# Calculated bulk modulus and Young's modulus for crystals of space group Immm

For 15 crystals of space group Immm, the bulk modulus and Young's modulus given below were obtained from PET-OMAD-S calculations performed in UPET.

| crystal | bulk modulus (GPa) | Young's modulus (GPa) |
|---|---|---|
| NiW2B2 | 315 | 480 |
| HfTi2N3 | 255 | 376 |
| Hf3C2N | 243 | 418 |
| HfVB4 | 238 | 508 |
| YAl4N5 | 218 | 315 |
| Sc3Al2N5 | 218 | 368 |
| TaPd2 | 216 | 211 |
| La3Ge2N3O4 | 212 | 283 |
| Sc2HfN3 | 211 | 414 |
| Lu2Sc3N5 | 193 | 369 |
| Ge3PbO8 | 190 | 203 |
| WSn3O8 | 146 | 191 |
| Ti2SiGe | 127 | 116 |
| RbO | 28 | 22 |
| KC | 19 | 18 |

Across the table, Young's modulus and bulk modulus tend to increase together: crystals with a higher Young's modulus mostly have a higher bulk modulus. Sc2HfN3 and YAl4N5 run counter to this trend. The Young's modulus is 414 GPa for Sc2HfN3 and 315 GPa for YAl4N5, whereas the bulk modulus is 211 GPa and 218 GPa, so that the bulk modulus of Sc2HfN3 is lower despite its higher Young's modulus. Another exception is found in Lu2Sc3N5 relative to TaPd2: the Young's modulus is higher for Lu2Sc3N5 (369 GPa versus 211 GPa), whereas the bulk modulus is lower for Lu2Sc3N5 (193 GPa versus 216 GPa). With 508 GPa, HfVB4 shows the highest Young's modulus of the crystals listed, whereas KC shows the lowest Young's modulus, 18 GPa. The 4 crystals that contain hafnium have a mean Young's modulus of 429 GPa, the others one of 234 GPa.